The following table gives the minimum direct gap and ionisation energy of 7 films with (100) faces. Every value in it was calculated with PBE0@PBE in GPAW 26.7.0. I should add that the structures themselves were relaxed earlier with PBEsol, not with the method used for these values.

| crystal | crystal structure | film | minimum direct gap (eV) | ionisation energy (eV) |
|---|---|---|---|---|
| GaAlN2(100) | P-4m2 | 4.7 Å | 3.51 | 6.6 |
| HfO2(100) | I4_1/amd | 6.0 Å | 6.79 | 8.0 |
| Hf3SiO8(100) | Cmmm | 9.9 Å | 4.46 | 8.1 |
| Ga3SbAs2(100) | Imm2 | 6.2 Å | 1.90 | 5.5 |
| Ga2O3(100) | C2/m | 6.0 Å | 4.74 | 8.8 |
| Nb2O5(100) | Pmmn | 9.5 Å | 4.87 | 7.9 |
| Si2Ge(100) | C2/m | 11.7 Å, H-capped | 2.28 | 5.3 |

Of the crystals in the table, Ga2O3(100) has the highest ionisation energy (8.8 eV) and Si2Ge(100) the lowest (5.3 eV). If I compare two crystals from the table, the one with the larger minimum direct gap more often than not has the higher ionisation energy. Compare HfO2(100) and Ga2O3(100). The minimum direct gap is 6.79 eV for HfO2(100) and 4.74 eV for Ga2O3(100), the ionisation energy 8.0 eV and 8.8 eV. Here the crystal with the larger minimum direct gap has the lower ionisation energy, contrary to the trend. Another exception I want to point out is Nb2O5(100) against Hf3SiO8(100): Nb2O5(100) has the larger minimum direct gap (4.87 eV versus 4.46 eV), but its ionisation energy of 7.9 eV is lower than the 8.1 eV of Hf3SiO8(100). If I average the ionisation energy over the 4 crystals that contain oxygen, I get 8.2 eV. For the rest the mean is 5.8 eV.